# The energy above the bulk and band gap of sheets that contain selenium

Each row of the table is one of 8 sheets that contain selenium. The columns give the energy above the bulk and band gap from rev-vdW-DF2 calculations. Quantum ESPRESSO 7.5 was used for all of them.

```
crystal	form	energy above the bulk (J/m²)	band gap (eV)
Pb4TeSe2S	single layer	0.42	1.202
GaInTeSe	single layer	0.32	1.192
WMoTe2Se2	3 layers	0.33	1.037
Sb2TeSe2	single layer	0.36	0.742
Pb3SeC	2 layers	0.50	0.000
Ga2TeSe2	2 layers	0.30	0.000
HfTeSe	5 layers	0.36	0.000
FeCoTeSe	single layer	0.42	0.000
```

There is no clear tendency linking the band gap to the energy above the bulk here. Pb4TeSe2S and GaInTeSe have nearly the same band gap: 1.202 eV and 1.192 eV. Their energy above the bulk differs clearly: 0.42 J/m² against 0.32 J/m².